**Screening results: maximum shift of a host atom, defect formation energy and outward shift of the neighbours for selenium vacancies**

The table below lists the maximum shift of a host atom, defect formation energy and outward shift of the neighbours of 9 selenium vacancies, all calculated with r2SCAN+D3(BJ) in the unnamed code.

```
crystal,crystal structure,defect,max. shift of a host atom (Å),defect formation energy (eV),mean outward shift of neighbours (Å)
Se,P3_221,"Se vacancy, cell of 26 atoms",0.41,1.43,-0.33
Al4Se3S,P3m1,"Se vacancy (site 1 of 3), cell of 31 atoms",0.21,3.69,-0.20
Ga3InSe2S2,P3m1,"Se vacancy (site 2 of 2), cell of 31 atoms",0.19,3.30,-0.18
W2Te3Se,Pm,"Se vacancy (site 1 of 2), cell of 23 atoms",0.14,3.72,-0.05
Hf2SeS3,P3m1,"Se vacancy, cell of 23 atoms",0.03,4.07,0.00
Hf3Se5S,P3m1,"Se vacancy (site 4 of 5), cell of 35 atoms",0.06,4.18,0.06
Zr2Hf3Se7S3,P3m1,"Se vacancy (site 7 of 7), cell of 59 atoms",0.06,4.20,0.06
TaSe2,P6_3/mmc,"Se vacancy, cell of 23 atoms",0.53,1.09,0.24
Hf3TaSe6S2,P2/m,"Se vacancy (next to 1 Hf and 2 Ta), cell of 35 atoms",0.49,2.74,0.41
```

On the whole, the defect formation energy and the maximum shift of a host atom run against each other: where the defect formation energy is higher, the maximum shift of a host atom tends to be smaller. An exception to this trend shows up with the Se vacancy in Zr2Hf3Se7S3 and the Se vacancy in Hf2SeS3. Although the Se vacancy in Zr2Hf3Se7S3 has the higher defect formation energy of the two (4.20 eV against 4.07 eV), its maximum shift of a host atom is larger, at 0.06 Å against 0.03 Å. Of all the crystals, 6 contain sulfur. Their mean maximum shift of a host atom is 0.17 Å, against 0.36 Å for the remaining ones.

All defects here are neutral. Their energies are for atoms exchanged with the pure elements.